Each row of the table is one of 10 crystals of three elements. The mean nearest-neighbour distance, density and degree of spin polarisation near the Fermi level are given for each. The calculations used PBEsol and were run in VASP.

| crystal | mean nearest-neighbour distance (Å) | density (g/cm³) | degree of spin polarisation (%) |
|---|---|---|---|
| MnAgO2 (R-3m) | 1.9982 | 7.22 | 56 |
| MnFe3N (Pm-3m) | 2.0310 | 7.44 | 13 |
| VW2N3 (Immm) | 2.0751 | 13.25 | 29 |
| Al2Co6C (P4/mmm) | 2.1153 | 7.48 | 65 |
| CoNiW4 (R-3m) | 2.3930 | 15.26 | 5 |
| Mn2Co3Pd (P3m1) | 2.4297 | 9.76 | 35 |
| FeCo4Ni (P3m1) | 2.4318 | 9.27 | 54 |
| TiMnCo2 (Heusler) | 2.4895 | 7.71 | 50 |
| CoRuMo2 (P3m1) | 2.5803 | 10.65 | 10 |
| Cu2PtRh (I-4m2) | 2.6366 | 13.59 | 6 |

In this set, Al2Co6C has the highest degree of spin polarisation near the Fermi level: 65 %. CoNiW4 lies at the other end, with 5 %. Now compare density and degree of spin polarisation near the Fermi level. Crystals with a higher density mostly have a lower degree of spin polarisation near the Fermi level. This is a tendency, not a strict rule. The trend does not hold for every pair. Compare FeCo4Ni with MnFe3N. The density of FeCo4Ni is 9.27 g/cm³, that of MnFe3N is 7.44 g/cm³. But the degree of spin polarisation near the Fermi level of FeCo4Ni is higher, at 54 % against 13 %. The density of MnFe3N is 7.44 g/cm³. That of Al2Co6C is 7.48 g/cm³, almost the same. The degree of spin polarisation near the Fermi level values are 13 % and 65 %. These differ clearly.